## Calculated formation energy and lattice parameter a of crystals of space group Imma

For 10 crystals of space group Imma, the table shows the formation energy and lattice parameter a. These were obtained from SevenNet-l3i5+D3(BJ) calculations in SevenNet.

| crystal | formation energy (eV/atom) | a (Å) |
|---|---|---|
| LaAlO3 | −3.43 | 5.356 |
| Y2NbBiO7 | −2.75 | 7.418 |
| BaZrSi2O7 | −2.74 | 6.561 |
| Y2BiSbO7 | −2.46 | 7.467 |
| BaZrSn2O7 | −2.35 | 7.251 |
| BaHfGe2O7 | −2.35 | 6.798 |
| AlInO3 | −2.30 | 5.266 |
| BaZrPb2O7 | −1.89 | 7.446 |
| BaGe2SnO7 | −1.84 | 6.756 |
| BiSbBr2O2 | −1.28 | 5.434 |

The lattice parameter a ranges from 5.266 Å for AlInO3 to 7.467 Å for Y2BiSbO7. The data give no clear trend between the lattice parameter a and the formation energy.